Results for films with (11-20) faces: surface energy, work function and mean nearest-neighbour distance

Calculations with PBE, carried out in VASP 6.6.1, gave the surface energy, work function and mean nearest-neighbour distance of 11 films with (11-20) faces shown in the table.

| crystal | crystal structure | film | surface energy (J/m²) | work function (eV) | mean nearest-neighbour distance (Å) |
|---|---|---|---|---|---|
| InBPN(11-20) | R3m | 5.1 Å | 0.9 | 4.9 | 1.7534 |
| SiC3(11-20) | R3m | 8.5 Å | 2.0 | 4.9 | 1.5901 |
| GaIr2Pb(11-20) | P-6m2 | 5.9 Å | 1.2 | 4.8 | 2.5844 |
| GaAlN2(11-20) | R-3m | 5.9 Å | 2.1 | 4.7 | 1.9321 |
| TaWN2(11-20) | P-6m2 | 5.8 Å | 2.2 | 4.5 | 2.0989 |
| LiCoO2(11-20) | R-3m | 8.5 Å | 2.1 | 4.4 | 1.9136 |
| CoAg(11-20) | WC type | 6.8 Å | 1.0 | 4.3 | 2.4901 |
| InAg(11-20) | WC type | 4.9 Å | 0.5 | 4.2 | 2.8723 |
| Al2NiAg(11-20) | R3m | 8.6 Å | 1.1 | 4.2 | 2.5322 |
| ZrTe(11-20) | WC type | 3.8 Å | 0.9 | 4.2 | 2.9580 |
| TaNbCN(11-20) | P3m1 | 7.5 Å | 2.7 | 4.2 | 2.1400 |

In most cases, a larger work function was accompanied by a smaller mean nearest-neighbour distance. An exception was GaIr2Pb(11-20), whose work function of 4.8 eV exceeded the 4.4 eV of LiCoO2(11-20), while its mean nearest-neighbour distance of 2.5844 Å was larger than the 1.9136 Å of LiCoO2(11-20). The 3 crystals that contain silver had a mean work function of 4.2 eV, compared with 4.6 eV for the remainder.